Scope: 15 crystals that contain carbon. Quantities: densities of states near the Fermi level. Method: r2SCAN, run in VASP. Structural relaxation was done separately, with PBEsol, prior to these calculations. Mean atomic mass is derived from the formula, not from the calculations.

\begin{tabular}{lrrr}
\hline
crystal & structure & mean atomic mass (u) & DOS within 0.2 eV of the Fermi level (states/eV per atom) \\
\hline
TaVC2 & P4/mmm & 63.98 & 0.48 \\
HfTaAlC & P-3m1 & 99.61 & 0.29 \\
ZrVC2 & P4/mmm & 41.55 & 0.46 \\
Si7C & P-43m & 26.08 & 0.03 \\
Nb2InC & P6\_3/mmc & 78.16 & 0.42 \\
TaC & P6\_3mc & 96.48 & 0.33 \\
Nb2CS & P6\_3/mmc & 57.47 & 0.39 \\
Si3Ge4C3 & R3m & 41.08 & 0.23 \\
NbSiC2 & P-3m1 & 36.25 & 0.17 \\
Ti2InC & P6\_3/mmc & 55.64 & 0.28 \\
Zr2HfCN2 & I4mm & 66.83 & 0.23 \\
Zr2NbCN2 & I4mm & 52.56 & 0.30 \\
Si3C5 & P3m1 & 18.04 & 0.15 \\
BAsC2 & Pmm2 & 27.44 & 0.01 \\
Si2C & I-4m2 & 22.73 & 0.20 \\
\hline
\end{tabular}

Crystals with a higher mean atomic mass mostly have a higher density of states near the Fermi level as well. One exception is HfTaAlC against ZrVC2: HfTaAlC has the higher mean atomic mass (99.61 u against 41.55 u), yet its density of states near the Fermi level is lower (0.29 states/eV per atom against 0.46 states/eV per atom). The 5 crystals that contain silicon have a mean density of states near the Fermi level of 0.16 states/eV per atom. The others average 0.32 states/eV per atom. With a mean atomic mass of 41.55 u for ZrVC2 and 41.08 u for Si3Ge4C3, the two are almost equal in mean atomic mass. Their density of states near the Fermi level, at 0.46 states/eV per atom and 0.23 states/eV per atom, is not. The density of states near the Fermi level is highest for TaVC2, at 0.48 states/eV per atom, and lowest for BAsC2, at 0.01 states/eV per atom.